The following data cover 8 crystals of space group I4/mmm. For each, the table gives the minimum optical phonon frequency and mean nearest-neighbour distance, calculated with SevenNet-l3i5 in SevenNet.

```
crystal   min. optical phonon at Γ (cm⁻¹)  mean nearest-neighbour distance (Å)
Lu2MgO4                              -149                               2.0014
SiPb2O4                              -109                               2.0464
MnNi2                                 179                               2.4310
CaNi2Si2                              115                               2.4644
ThTc2Si2                               57                               2.6042
BaMo2As2                               60                               2.7481
EuAl4                                  26                               2.7671
Cs2RbCl3                               20                               3.4194
```

The largest mean nearest-neighbour distance in the table belongs to Cs2RbCl3 (3.4194 Å). The smallest mean nearest-neighbour distance belongs to Lu2MgO4 (2.0014 Å). For these crystals the mean nearest-neighbour distance and the minimum optical phonon frequency appear unrelated, at least in any way that is clear from the table.

Where the table below lists a negative phonon frequency, read it as an imaginary frequency. The structure in that row is therefore not stable in this form.